## Calculated density of states near the Fermi level and formation energy across crystals of space group Pmmm

We run GPAW with PBE on 13 crystals of space group Pmmm and report their calculated density of states near the Fermi level and formation energy in the table.

| crystal | DOS within 0.2 eV of the Fermi level (states/eV per atom) | formation energy (eV/atom) |
|---|---|---|
| Pd5Pt | 2.09 | −0.0076 |
| LiLaGeP2 | 0.30 | −0.7502 |
| Cu3Pt3Si2 | 0.49 | −0.2697 |
| TiAl2W | 0.53 | −0.2164 |
| MnNiPdPt | 0.91 | −0.2199 |
| ZrMoO4F2 | 0.24 | −2.5452 |
| Ni2AuIr | 1.46 | 0.1187 |
| TiAlCoW | 1.07 | −0.1365 |
| BaSrGa4 | 0.49 | −0.4758 |
| Hf2SiGe | 0.46 | −0.4493 |
| Cu3GeTe | 0.57 | 0.3292 |
| Ni3Pt3Si2 | 0.44 | −0.4091 |
| Ta2AuPd | 0.62 | −0.1628 |

The density of states near the Fermi level reaches its maximum for Pd5Pt (2.09 states/eV per atom) and its minimum for ZrMoO4F2 (0.24 states/eV per atom). A higher density of states near the Fermi level tends to go with a higher formation energy in this set.

An exception is TiAlCoW, whose density of states near the Fermi level of 1.07 states/eV per atom is higher than that of Cu3GeTe (0.57 states/eV per atom), while its formation energy, −0.1365 eV/atom, is lower than that of Cu3GeTe, 0.3292 eV/atom. Splitting the table, we find a mean density of states near the Fermi level of 1.21 states/eV per atom for the 3 crystals that contain palladium and of 0.60 states/eV per atom for all others.